# Computed mean nearest-neighbour distance, density and Debye temperature for crystals that contain molybdenum

Here are the mean nearest-neighbour distance, density and Debye temperature I calculated for 20 crystals that contain molybdenum, using LDA as implemented in VASP.

```
crystal	mean nearest-neighbour distance (Å)	density (g/cm³)	elastic Debye temperature (K)
CrWMo2N4 (P-3m1)	2.102	10.806	743
NaMoS3 (cubic perovskite)	2.523	3.532	370
MnMo (CsCl type)	2.542	9.906	377
Li2ZrMoO6 (R-3)	1.929	4.714	630
NaMoO3 (cubic perovskite)	2.077	4.912	690
TiNiWMo (F-43m)	2.626	11.502	356
HfMoSi2 (Pmm2)	2.618	8.851	390
Al5AgWMo (P4/mmm)	2.697	7.260	488
TiMo2 (CdI2 type)	2.660	8.845	396
AlNiWMo (F-43m)	2.611	11.067	344
WMoN2 (Pmm2)	2.152	12.924	573
MoSn2 (P6_222)	2.863	9.830	363
NaMoSe3 (cubic perovskite)	2.657	4.997	253
VMo (CsCl type)	2.612	8.894	424
NiMo3 (Pm-3n)	2.472	10.394	466
NbCoRuMo (Pmmm)	2.649	10.501	400
MoN (NiAs type)	2.150	9.451	603
ZrMoSi2 (Pmm2)	2.617	6.374	426
WMo3N4 (P-6m2)	2.143	11.246	715
NbMo (CsCl type)	2.751	9.778	408
```

The Debye temperature ranges from 253 K for NaMoSe3 up to 743 K for CrWMo2N4. The mean nearest-neighbour distance and the Debye temperature broadly run against each other here, so that a larger mean nearest-neighbour distance usually comes with a lower Debye temperature. Al5AgWMo and NaMoS3 go against the trend. With a mean nearest-neighbour distance of 2.697 Å, Al5AgWMo lies above NaMoS3 at 2.523 Å, while its Debye temperature is higher, at 488 K against 370 K. NbMo and AlNiWMo go against it too, since NbMo has the larger mean nearest-neighbour distance (2.751 Å against 2.611 Å) and yet its Debye temperature is higher than that of AlNiWMo (408 K against 344 K). With each step down the group for the one element that changes, the Debye temperature decreases, as the series NaMoO3 690 K, NaMoS3 370 K, NaMoSe3 253 K shows.